**Survey of band gap, electron affinity and surface energy across films with (11-20) faces**

This table gives the band gap, electron affinity and surface energy of 17 films with (11-20) faces. The values are results of calculations with PBE in GPAW.

```
crystal           crystal structure    film  band gap (eV)  electron affinity (eV)  surface energy (J/m²)
ZnHgTeSe(11-20)                 R3m   8.8 Å           1.08                     4.2                   0.06
Na3BrCl2(11-20)               P-6m2   4.0 Å           4.80                     2.2                   0.15
MgPbSeS(11-20)                  R3m   4.0 Å           2.48                     2.8                   0.18
NaAgBrCl(11-20)                 R3m   6.2 Å           2.54                     3.0                   0.20
Mg2ZnTe2S(11-20)               P3m1   6.5 Å           2.07                     3.6                   0.21
AgSbTeSe(11-20)                P3m1   6.4 Å           0.16                     4.5                   0.22
BeTe(11-20)                wurtzite  14.0 Å           2.12                     3.2                   0.37
In3SbP2(11-20)                 P3m1   8.7 Å           0.93                     4.0                   0.40
KCaCO3F(11-20)                P-6m2   7.7 Å           3.80                     1.9                   0.43
CdSnP2(11-20)                   R3m   8.5 Å           0.56                     4.6                   0.46
Al2SbP(11-20)                   R3m   4.1 Å           1.87                     3.7                   0.46
GaIn2As3(11-20)                P3m1   8.6 Å           0.95                     3.9                   0.47
AlIn2AsP2(11-20)               P3m1   6.2 Å           0.71                     4.6                   0.60
Al2PN(11-20)                   P3m1   5.2 Å           1.41                     4.0                   0.68
MgZn2HgO4(11-20)               P3m1   5.0 Å           1.24                     4.4                   0.70
Si3GeSnC3(11-20)               P3m1   8.5 Å           0.18                     4.2                   0.74
YScInN3(11-20)                 P3m1   5.0 Å           0.40                     3.2                   2.12
```

An inverse trend is visible. Crystals with a larger band gap mostly show a smaller electron affinity. Compare MgZn2HgO4(11-20) and YScInN3(11-20). The band gap of MgZn2HgO4(11-20) is larger, at 1.24 eV against 0.40 eV. Yet its electron affinity is larger: 4.4 eV against 3.2 eV. Of the crystals listed, 5 contain phosphorus. Their mean electron affinity is 4.2 eV. The mean for the remainder is 3.4 eV.